### Crystals of space group P-3m1 compared by elastic constant C11, Debye temperature and Young's modulus

Here we give calculated elastic constant C11, Debye temperature and Young's modulus for 8 crystals of space group P-3m1. All values come from PBEsol runs in VASP.

```
crystal	C11 (GPa)	elastic Debye temperature (K)	Young's modulus (GPa)
CsAu3S2	24.97	92.8	14
Sc2GaN3	421.32	709.9	297
WMoN2	650.03	677.8	622
Sr2CaTe3	65.46	220.9	57
Sc2AlN3	450.03	916.3	382
LuY2N3	358.81	569.9	327
YAl2InO6	279.60	610.1	229
Sc2InN3	400.52	671.8	310
```

Of all entries, Sc2AlN3 has the highest Debye temperature, at 916.3 K, and CsAu3S2 the lowest, at 92.8 K. As the elastic constant C11 rises, the Debye temperature mostly rises too, though not in every case. Compare WMoN2 and Sc2GaN3: WMoN2 has the higher elastic constant C11, 650.03 GPa against 421.32 GPa, yet its Debye temperature of 677.8 K is lower than the 709.9 K found for Sc2GaN3. In the series Sc2AlN3 916.3 K, Sc2GaN3 709.9 K, Sc2InN3 671.8 K, each step down the group brings a drop in Debye temperature.